**Electron affinity, minimum direct gap and ionisation energy of films that contain phosphorus**

The table below lists the electron affinity, minimum direct gap and ionisation energy of 8 films that contain phosphorus, all calculated with PBE+D4 in VASP 6.6.1. All crystal structures come from an earlier relaxation with PBEsol.

| crystal | crystal structure | film | electron affinity (eV) | minimum direct gap (eV) | ionisation energy (eV) |
|---|---|---|---|---|---|
| Ga2PN(100) | Pmn2_1 | 3.5 Å | 3.0 | 2.7 | 5.6 |
| Al2GaP2N(11-20) | P3m1 | 5.5 Å | 4.7 | 0.8 | 5.3 |
| GaP(110) | – | 10 Å, P at the surface | 4.4 | 1.7 | 5.3 |
| GaInAsP(11-20) | P3m1 | 6.1 Å | 4.5 | 1.2 | 5.3 |
| InP(110) | – | 8 Å, P at the surface | 3.9 | 1.3 | 5.2 |
| In2AsP(11-20) | R3m | 8.4 Å | 3.9 | 1.1 | 5.0 |
| In2PN(110) | – | 8 Å, N at the surface | 4.6 | 0.4 | 4.8 |
| In2SbP(110) | – | 8 Å, Sb at the surface | 3.7 | 0.7 | 4.2 |

In general, the minimum direct gap and the ionisation energy go up together, although not in every case. One case that goes against this is InP(110) compared with Al2GaP2N(11-20). With a minimum direct gap of 1.3 eV against 0.8 eV, InP(110) has the larger minimum direct gap, but its ionisation energy of 5.2 eV is lower than the 5.3 eV of Al2GaP2N(11-20).